The following table reports calculated values of the lattice parameter b and lattice parameter a for 12 crystals of space group P2/m that contain gold, obtained at the EAM level in LAMMPS.

<table>
<tr><th>crystal</th><th>b (Å)</th><th>a (Å)</th></tr>
<tr><td>Cu5Au</td><td>2.62</td><td>4.5145</td></tr>
<tr><td>NiCu2Au</td><td>2.72</td><td>4.4819</td></tr>
<tr><td>Ni2AgAu</td><td>2.74</td><td>4.6526</td></tr>
<tr><td>CoCu3Au2</td><td>2.75</td><td>4.5386</td></tr>
<tr><td>Fe3NiAu4</td><td>2.76</td><td>4.6120</td></tr>
<tr><td>Ni2Cu3Au3</td><td>2.76</td><td>4.5310</td></tr>
<tr><td>Fe3Au5</td><td>2.78</td><td>4.7559</td></tr>
<tr><td>AgAuPt2</td><td>2.78</td><td>4.8413</td></tr>
<tr><td>Ni2CuAu5</td><td>2.80</td><td>4.8244</td></tr>
<tr><td>Ag2Au2Pt</td><td>2.81</td><td>4.9450</td></tr>
<tr><td>AgAu2Pt</td><td>2.82</td><td>5.0696</td></tr>
<tr><td>AuPd</td><td>2.83</td><td>4.8669</td></tr>
</table>

Taken together, the entries show the lattice parameter b growing with the lattice parameter a in most cases, so that a larger lattice parameter a mostly goes with a larger lattice parameter b. One pair that goes against it is Ni2AgAu and Ni2Cu3Au3. Although Ni2AgAu has the larger lattice parameter a, 4.6526 Å compared with 4.5310 Å, its lattice parameter b of 2.74 Å is smaller than the 2.76 Å of Ni2Cu3Au3. NiCu2Au has the smallest lattice parameter a in the table, 4.4819 Å, whereas that of AgAu2Pt, 5.0696 Å, is the largest. Averaged over the 3 crystals that contain platinum, the lattice parameter a is 4.9520 Å, while the other crystals average 4.6420 Å.